### Calculated density of states near the Fermi level and Fermi velocity of crystals that contain lithium

Calculated values of the density of states near the Fermi level and Fermi velocity are given below for 9 crystals that contain lithium. They were obtained with r2SCAN, using GPAW 26.7.0. No calculation enters the mean atomic mass, which is fixed by the formula of each crystal.

| crystal | structure | mean atomic mass (u) | DOS within 0.2 eV of the Fermi level (states/eV per atom) | mean Fermi velocity (×10⁵ m/s) |
|---|---|---|---|---|
| LiPt2Sn | Heusler | 129 | 0.403 | 8.66 |
| LiAuSn2 | P-3m1 | 110 | 0.334 | 10.11 |
| LiZn2Pt | Heusler | 83 | 0.290 | 10.63 |
| LiPd2As | Heusler | 74 | 0.488 | 5.94 |
| Li3In | Fm-3m | 34 | 0.379 | 8.96 |
| LiSc2Pt | Heusler | 73 | 0.754 | 2.28 |
| Li2MgCd | F-43m | 38 | 0.352 | 10.03 |
| LiMg2Ag | Heusler | 41 | 0.318 | 11.04 |
| LiIn2Rh | Heusler | 85 | 0.354 | 9.47 |

Among the crystals listed, LiMg2Ag has the highest Fermi velocity, at 11.04 ×10⁵ m/s, whereas the lowest Fermi velocity, 2.28 ×10⁵ m/s, belongs to LiSc2Pt. The density of states near the Fermi level tends to be lower where the Fermi velocity is higher. The tendency does not hold for LiMg2Ag and LiZn2Pt. Here LiMg2Ag has the higher Fermi velocity (11.04 ×10⁵ m/s, against 10.63 ×10⁵ m/s for LiZn2Pt), but its density of states near the Fermi level, 0.318 states/eV per atom, is higher than the 0.290 states/eV per atom found for LiZn2Pt.